Below are the density, volume per atom, band gap and effective hole mass of 17 crystals that contain sulfur. All values were calculated at the PBEsol level with VASP.

\begin{tabular}{lrrrr}
\hline
crystal & density (g/cm³) & volume per atom (Å³) & band gap (eV) & hole mass (mₑ) \\
\hline
NaSbS3 (R3c) & 3.6 & 22.51 & 0.38 & 2.9 \\
Li2SO4 (Cmcm) & 2.7 & 9.70 & 6.15 & 2.2 \\
CaMgAlAgS4 (I-4) & 2.9 & 23.27 & 2.16 & 1.9 \\
K2LiVS4 (Fddd) & 2.2 & 24.94 & 1.49 & 1.9 \\
Sr2SeSO2 (R3m) & 4.1 & 21.25 & 0.48 & 0.9 \\
HfTiS4 (I4\_1/amd) & 4.5 & 21.57 & 1.10 & 0.9 \\
HgPb2S3 (P3m1) & 6.4 & 30.76 & 0.35 & 0.8 \\
LiLu4ScS8 (F-43m) & 5.2 & 22.87 & 1.96 & 0.7 \\
ZnAl2S4 (spinel) & 3.3 & 17.72 & 2.38 & 0.6 \\
MgCuAgSiS4 (I-4) & 3.7 & 19.59 & 1.46 & 0.6 \\
Mg5Zn3Se4S4 (Cm) & 3.5 & 22.90 & 1.81 & 0.5 \\
Th4Se3SO4 (I4mm) & 9.5 & 18.33 & 0.67 & 0.4 \\
In8SeS7 (Cm) & 5.4 & 23.43 & 0.74 & 0.3 \\
TiPbSO2 (Pmm2) & 6.7 & 15.92 & 0.54 & 0.2 \\
Zn3Cd5Se7S (R3m) & 5.5 & 25.55 & 0.53 & 0.2 \\
ZnCd2HgS4 (Amm2) & 5.5 & 23.49 & 0.63 & 0.2 \\
InAg3S2 (Ibam) & 5.7 & 24.28 & 0.45 & 0.2 \\
\hline
\end{tabular}

There is a general tendency for the band gap to be smaller in crystals whose density is higher, with some departures. This does not hold for Th4Se3SO4 and NaSbS3. Although the density of Th4Se3SO4 is higher (9.5 g/cm³ compared with 3.6 g/cm³), its band gap is larger (0.67 eV compared with 0.38 eV). Likewise, LiLu4ScS8 has a higher density than MgCuAgSiS4 (5.2 g/cm³ compared with 3.7 g/cm³), while the band gap of LiLu4ScS8, 1.96 eV, is larger than the 1.46 eV found for MgCuAgSiS4. The band gap ranges from 0.35 eV for HgPb2S3 to 6.15 eV for Li2SO4. A mean band gap of 3.20 eV is found for the 3 crystals that contain lithium, compared with 0.98 eV for the remainder.